Using GPAW 26.7.0 with r2SCAN, we computed the band gaps of 9 crystals of space group Fm-3m that contain chlorine. The table gives the values. All calculations started from structures that had been relaxed with PBEsol. The mean atomic mass in the table was taken from the formula, not calculated.

| crystal | band gap (eV) | mean atomic mass (u) |
|---|---|---|
| Cs2InAgCl6 | 1.429 | 70.1 |
| K2PtCl6 | 2.064 | 54.0 |
| Rb2PtCl6 | 2.158 | 64.3 |
| Cs2PtCl6 | 2.305 | 74.8 |
| Rb2TiCl6 | 2.483 | 47.9 |
| Cs2TiCl6 | 2.596 | 58.5 |
| Cs2TeCl6 | 2.838 | 67.3 |
| K2SnCl6 | 2.928 | 45.5 |
| Cs2HfCl6 | 4.620 | 73.0 |

The band gap was largest for Cs2HfCl6 (4.620 eV) and smallest for Cs2InAgCl6 (1.429 eV). The mean atomic mass did not follow the band gap in any clear way here. Along K2PtCl6 2.064 eV, Rb2PtCl6 2.158 eV, Cs2PtCl6 2.305 eV, with one element stepping down its group, each step raised the band gap.